# Gallium-doped crystals: substitution energy and distance to the site's neighbours

The table lists the substitution energy and distance to the site's neighbours of 10 gallium-doped crystals. All values were calculated with LDA in CP2K.

| crystal | crystal structure | defect | substitution energy (eV) | mean distance to neighbours (Å) |
|---|---|---|---|---|
| Al2PN | P3m1 | Ga-doped, cell of 36 atoms | 1.276 | 2.12 |
| HgZnTe2 | P6_3mc | Ga-doped, cell of 32 atoms | 0.828 | 2.74 |
| Si7Ge | P2_1/m | Ga-doped, cell of 32 atoms | 0.617 | 2.37 |
| Mg4InSb | R-3m | Ga-doped, cell of 24 atoms | 0.377 | 2.79 |
| BSb | zinc blende | Ga-doped, cell of 54 atoms | 0.271 | 2.46 |
| Al2SbAs | C222 | Ga-doped, cell of 24 atoms | 0.238 | 2.54 |
| TiSnSe4 | P2/m | Ga-doped, cell of 24 atoms | 0.082 | 2.59 |
| GeSn | zinc blende | Ga-doped, cell of 32 atoms | -0.029 | 2.45 |
| Ge2As2Te5 | P-3m1 | Ga-doped, cell of 36 atoms | -0.346 | 2.91 |
| MgHgS2 | R3m | Ga-doped, +1.5% biaxial strain in the (0001) plane, cell of 28 atoms | -0.572 | 2.31 |

The substitution energy and the distance to the site's neighbours show no clear relation in this table. Ga-doped Al2PN has the highest substitution energy of the table, 1.276 eV. Ga-doped MgHgS2 has the lowest, -0.572 eV.

Defect charge: neutral. Reference for exchanged atoms: the pure elements.